### Calculated work function and density of states near the Fermi level of films with (111) faces

The table below lists the work function and density of states near the Fermi level of 6 films with (111) faces, calculated with r2SCAN+D3(BJ) in VASP 6.6.1. Before these calculations, the structures were relaxed with a different method, PBE.

<table>
<tr><th>crystal</th><th>crystal structure</th><th>film</th><th>work function (eV)</th><th>DOS within 0.2 eV of the Fermi level (states/eV per atom)</th></tr>
<tr><td>Lu5H8Br2(111)</td><td>–</td><td>14 Å, Br at the surface</td><td>3.77</td><td>0.13</td></tr>
<tr><td>LuH2(111)</td><td>fluorite</td><td>8.7 Å</td><td>2.93</td><td>0.13</td></tr>
<tr><td>CeSn3(111)</td><td>Cu3Au type</td><td>10.9 Å</td><td>3.81</td><td>1.49</td></tr>
<tr><td>Lu5H8I2(111)</td><td>–</td><td>14 Å, I at the surface</td><td>3.50</td><td>0.14</td></tr>
<tr><td>Cu(111)</td><td>fcc</td><td>16.8 Å</td><td>4.77</td><td>0.31</td></tr>
<tr><td>Lu5H8N2(111)</td><td>–</td><td>14 Å, N at the surface</td><td>6.46</td><td>0.58</td></tr>
</table>

As a rule, though not without exceptions, a larger work function goes together with a higher density of states near the Fermi level in this table. Compare Lu5H8Br2(111) with Lu5H8I2(111). The work function is 3.77 eV for Lu5H8Br2(111) and 3.50 eV for Lu5H8I2(111), so it is larger for Lu5H8Br2(111), yet the density of states near the Fermi level of Lu5H8Br2(111), 0.13 states/eV per atom, is lower than the 0.14 states/eV per atom of Lu5H8I2(111). Lu5H8Br2(111) and CeSn3(111) are practically equal in work function (3.77 eV, 3.81 eV) yet differ clearly in density of states near the Fermi level (0.13 states/eV per atom, 1.49 states/eV per atom).